Calculated transverse speed of sound and density of crystals of space group P-43m

Below are the transverse speed of sound and density of 11 crystals of space group P-43m. None of these numbers comes from experiment. They were all calculated in UPET at the PET-OMat-S level.

```
crystal     transverse speed of sound (km/s)  density (g/cm³)
NaLi7Se4                               2.775             2.79
Al3InP4                                3.734             3.00
Zn4SeS3                                2.741             4.31
GaIn3P4                                2.739             4.47
GaIn3As4                               2.261             5.27
Sn3As4                                 2.291             5.34
GaIn3N4                                3.170             6.54
Mg3Cu3Bi4                              0.522             6.63
Hg4Te3Se                               1.391             7.42
Lu3YNi4Sb4                             2.672             8.95
W3SiC4                                 2.070            10.48
```

The density and the transverse speed of sound tend to move in opposite directions in this table. A crystal with a higher density will most often have a lower transverse speed of sound. A few may break the pattern. The trend does not hold for every pair. Compare GaIn3N4 with GaIn3P4. The density of GaIn3N4 is 6.54 g/cm³, that of GaIn3P4 is 4.47 g/cm³. But the transverse speed of sound of GaIn3N4 is higher, at 3.170 km/s against 2.739 km/s. The density of GaIn3N4 is 6.54 g/cm³. That of Mg3Cu3Bi4 is 6.63 g/cm³, almost the same. The transverse speed of sound values are 3.170 km/s and 0.522 km/s. These differ clearly.